# Computed minimum direct gap, electronic permittivity and effective hole mass of crystals of four elements

This memo reports minimum direct gap, electronic permittivity and effective hole mass for 6 crystals of four elements. All values come from HLE16 calculations in VASP. Before these runs, r2SCAN relaxes each crystal structure.

| crystal | minimum direct gap (eV) | electronic relative permittivity | hole mass (mₑ) |
|---|---|---|---|
| Zn3HgSeS3 (P3m1) | 2.1 | 5.06 | 0.653 |
| Al6SbAsP4 (C222) | 2.2 | 7.35 | 0.374 |
| YAl2Ga3N6 (P-4m2) | 2.6 | 5.00 | 1.243 |
| Mg2GaAuS4 (I-42m) | 2.8 | 4.36 | 2.874 |
| Zn3CdSeS3 (P3m1) | 2.8 | 4.55 | 0.601 |
| Mg2GaAgS4 (I-42m) | 3.6 | 3.87 | 2.804 |

The effective hole mass and the electronic permittivity mostly move in opposite directions across the table. One exception is Zn3HgSeS3 compared with Zn3CdSeS3. Its effective hole mass is larger (0.653 mₑ against 0.601 mₑ), while its electronic permittivity is higher (5.06 against 4.55). Averaged over the 3 crystals that contain gallium, the effective hole mass is 2.307 mₑ. The other crystals average 0.543 mₑ.

Whether all of these crystals can be made lies outside what these calculations show, and some of them exist only on paper.